### Band gap and maximum atomic spin moment for a set of crystals of space group R3

The table below lists the band gap and maximum atomic spin moment of 11 crystals of space group R3, as calculated with PBE in CP2K 2026.2. Relaxation of the crystal structures had been carried out with PBEsol in advance. The mean atomic mass is included for reference. It is obtained from the formula, not from the calculations.

```
crystal    band gap (eV)  mean atomic mass (u)  max. spin moment of an atom (μB)
BaHfFe2O6          1.057                 52.35                              3.91
TiMnNi2O6          1.047                 31.62                              2.57
BaZrFe2O6          1.037                 43.62                              3.90
ZrFe2PbO6          0.991                 50.61                              3.91
TiMnAl2O6          0.950                 25.28                              4.72
TiMnCr2O6          0.812                 30.28                              4.58
TiAl2BiO6          0.000                 40.68                              1.04
Mn3TeO6            0.000                 38.84                              4.72
ScMn2BiO6          0.000                 45.98                              4.23
Sc2FeRuO6          0.000                 34.28                              3.82
NbMn2RuO6          0.000                 39.98                              4.61
```

Although the maximum atomic spin moment of TiMnCr2O6 (4.58 μB) is close to that of NbMn2RuO6 (4.61 μB), their band gap differs clearly: 0.812 eV against 0.000 eV. No clear relation between the maximum atomic spin moment and the band gap is seen in this table.